Calculated volume per atom and formation energy across crystals of space group Imm2

The values of volume per atom and formation energy in the table come from PBEsol calculations in Quantum ESPRESSO 7.5 on 17 crystals of space group Imm2.

| crystal | volume per atom (Å³) | formation energy (eV/atom) |
|---|---|---|
| Ti2MoCN2 | 9.64 | -1.220 |
| NbCrWN3 | 9.72 | -0.637 |
| Ti3Nb2C2N3 | 10.03 | -1.335 |
| Sc3CoB2C2 | 11.60 | -0.392 |
| BaSi6N8 | 12.00 | -1.280 |
| NaTi2O4 | 12.01 | -2.771 |
| Al2GaIn2N5 | 12.44 | -0.678 |
| Sn2Pb4Bi2O13 | 15.11 | -1.237 |
| TiWAs2 | 16.09 | -0.510 |
| Al2BP3 | 17.14 | -0.376 |
| AlGa2As2N | 18.00 | -0.306 |
| Cd2WC2 | 18.19 | 1.048 |
| ZrSi2Ge2C | 18.45 | 0.104 |
| TaNbSb2 | 20.67 | -0.106 |
| NbV2WSe8 | 20.87 | -0.485 |
| Al2In5As6N | 24.44 | -0.160 |
| In2AuSb3 | 32.40 | 0.053 |

Where the formation energy is higher, the volume per atom is usually larger too. An exception is Ti2MoCN2, whose formation energy of -1.220 eV/atom is higher than that of NaTi2O4 (-2.771 eV/atom), while its volume per atom, 9.64 Å³, is smaller than that of NaTi2O4, 12.01 Å³. The comparison of Sc3CoB2C2 with Sn2Pb4Bi2O13 gives a further exception. With -0.392 eV/atom against -1.237 eV/atom, Sc3CoB2C2 has the higher formation energy, while its volume per atom of 11.60 Å³ is smaller than the 15.11 Å³ of Sn2Pb4Bi2O13. The formation energy ranges from -2.771 eV/atom for NaTi2O4 to 1.048 eV/atom for Cd2WC2. For the 4 crystals that contain titanium, the mean formation energy is -1.459 eV/atom, while the remaining crystals average -0.342 eV/atom.